The table below lists the mean nearest-neighbour distance and density of 8 crystals of space group P3m1 that contain phosphorus, calculated with PET-MAD-S 1.6+D3(BJ) in UPET 0.3.1. The mean atomic mass needs no calculation, since the formula alone fixes it.

```
crystal     mean atomic mass (u)  mean nearest-neighbour distance (Å)  density (g/cm³)
In3As2P                       88                               2.5852              5.4
CuBiPCl                       85                               2.3386              5.5
Ga3As2P                       65                               2.3955              5.0
AlGaSbP                       62                               2.4364              4.3
AlGa2In3P6                    58                               2.4079              4.3
Ga2InP3                       58                               2.3912              4.4
YGaP2                         55                               2.4497              3.6
Al3As2P                       44                               2.4031              3.3
```

Of all the crystals listed, CuBiPCl comes out with the highest density (5.5 g/cm³), while Al3As2P has the lowest (3.3 g/cm³). As a rule, the density and the mean atomic mass go up together here, though not in every case. It does not hold for Ga2InP3 and AlGaSbP. Here the crystal with the higher density, Ga2InP3 (4.4 g/cm³ against 4.3 g/cm³), is also the one whose mean atomic mass is lower (58 u against 62 u). The atoms in AlGaSbP are spread over more space than those in Ga2InP3, with 24.1 Å³ per atom against 21.7 Å³. That is why AlGaSbP ends up less dense despite its heavier atoms, since density is mean atomic mass over volume per atom. In the series Al3As2P 3.3 g/cm³, Ga3As2P 5.0 g/cm³, In3As2P 5.4 g/cm³, only one element changes, moving down its group, and the density goes up at every step. The 3 crystals that contain aluminium have a mean density of 4.0 g/cm³, the others one of 4.8 g/cm³.